**Substitution energy and distance to the site's neighbours of lead-doped crystals from calculation**

For 14 lead-doped crystals, the substitution energy and distance to the site's neighbours were calculated with SevenNet-0+D3(BJ) using SevenNet and are given below.

```
crystal      crystal structure                      defect  substitution energy (eV)  mean distance to neighbours (Å)
Sc2GaInN4               P2_1/m  Pb-doped, cell of 32 atoms                       3.0                           2.3529
InSe                  P6_3/mmc  Pb-doped, cell of 32 atoms                       0.5                           2.8266
BiSBr                     Pnma  Pb-doped, cell of 24 atoms                       0.0                           2.9604
CdP2                    Pna2_1  Pb-doped, cell of 24 atoms                       1.3                           2.6711
MgAl2C2                  P-3m1  Pb-doped, cell of 30 atoms                       4.3                           2.2841
Bi2BrClO2                 Imma  Pb-doped, cell of 24 atoms                       0.8                           2.5052
Bi3SbTe5Se                  P1  Pb-doped, cell of 30 atoms                      −0.1                           3.1640
Sc2InN3                  P-3m1  Pb-doped, cell of 36 atoms                       1.9                           2.4410
Y2O3                      Ia-3  Pb-doped, cell of 40 atoms                       6.9                           2.4219
La2O3                    P-3m1  Pb-doped, cell of 45 atoms                       6.1                           2.6431
GaInSe2                  P-6m2  Pb-doped, cell of 32 atoms                       0.6                           2.7902
NaLiTaNbO6                  R3  Pb-doped, cell of 40 atoms                       2.5                           2.5573
Bi3SbTe3Se3                 Cm  Pb-doped, cell of 30 atoms                      −0.1                           3.1261
Sb4SeS5                     Cm  Pb-doped, cell of 30 atoms                      −0.5                           2.9530
```

Among these crystals, the substitution energy is highest for Pb-doped Y2O3, at 6.9 eV, and lowest for Pb-doped Sb4SeS5, at −0.5 eV. As a tendency, the distance to the site's neighbours is smaller for the crystals with a higher substitution energy. Pb-doped La2O3 does not follow this tendency: its substitution energy is higher than that of Pb-doped Sc2InN3 (6.1 eV compared with 1.9 eV), yet its distance to the site's neighbours is larger (2.6431 Å compared with 2.4410 Å). Energies of the neutral defects are referenced to the pure elements, with which atoms are exchanged.